Below are 19 crystals of space group I4/mmm with their volume per atom and density, as calculated in SevenNet with SevenNet-0. The mean atomic mass column is taken from the formula rather than from the calculations.

| crystal | volume per atom (Å³) | density (g/cm³) | mean atomic mass (u) |
|---|---|---|---|
| NiCu2 | 11.4 | 9.0 | 62 |
| Zr2HfN3 | 12.1 | 9.2 | 67 |
| Al2SeO2 | 12.4 | 4.4 | 33 |
| ScCo2Si2 | 13.7 | 5.3 | 44 |
| Sr3Hf2O7 | 15.0 | 6.8 | 61 |
| Al8Co | 15.4 | 3.3 | 31 |
| Sr2SnO4 | 15.4 | 5.5 | 51 |
| K2CuF4 | 15.9 | 3.2 | 31 |
| NbGe2 | 16.9 | 7.8 | 79 |
| Ti3Nb | 17.6 | 5.6 | 59 |
| LaRu2P2 | 17.9 | 7.5 | 81 |
| Ag | 18.1 | 9.9 | 108 |
| SrFe2As2 | 18.4 | 6.3 | 70 |
| LaRu2Ge2 | 19.2 | 8.4 | 97 |
| Hf2Pd | 19.6 | 13.1 | 154 |
| RbFe2As2 | 21.0 | 5.5 | 69 |
| La2BiO2 | 24.0 | 7.2 | 104 |
| Ba3SeO2 | 28.3 | 5.1 | 87 |
| Sr2Bi | 40.3 | 5.3 | 128 |

On the whole, the volume per atom and the mean atomic mass go up together: a larger volume per atom tends to come with a higher mean atomic mass. The trend breaks for K2CuF4 and NiCu2. K2CuF4 has a volume per atom of 15.9 Å³ and NiCu2 one of 11.4 Å³, yet the mean atomic mass is 31 u for K2CuF4 and 62 u for NiCu2, so lower for K2CuF4. The volume per atom ranges from 11.4 Å³ for NiCu2 up to 40.3 Å³ for Sr2Bi.